Listed below are the work function and density of states near the Fermi level of 10 films with (111) faces, as obtained from calculations at the r2SCAN level with VASP. Structural relaxation was carried out beforehand with a different method, PBEsol.

```
crystal         crystal structure                     film  work function (eV)  DOS within 0.2 eV of the Fermi level (states/eV per atom)
HfAl3(111)             Cu3Au type                   16.4 Å                 4.4                                                        0.4
Co3Pt(111)             Cu3Au type                    4.2 Å                 5.0                                                        0.9
Zr3Al(111)             Cu3Au type                   10.0 Å                 4.1                                                        1.4
NiSi2(111)               fluorite                   15.6 Å                 4.7                                                        0.3
Nb7Ag2(111)                     –   8 Å, Ag at the surface                 4.1                                                        0.9
HfIr3(111)                      –   9 Å, Hf at the surface                 4.8                                                        1.0
Nb5Cd9Pb6(111)                  –  12 Å, Pb at the surface                 3.9                                                        0.6
Cr(111)                         –   7 Å, Cr at the surface                 4.2                                                        0.8
Ni3Pt2Si4(111)                  –   9 Å, Pt at the surface                 5.1                                                        0.4
Fe3Pt(111)             Cu3Au type                    4.2 Å                 4.9                                                        0.8
```

Of all entries, Zr3Al(111) has the highest density of states near the Fermi level and NiSi2(111) the lowest density of states near the Fermi level, at 1.4 states/eV per atom and 0.3 states/eV per atom respectively. For the crystals listed, density of states near the Fermi level and work function appear to be unrelated, at least in any clear way.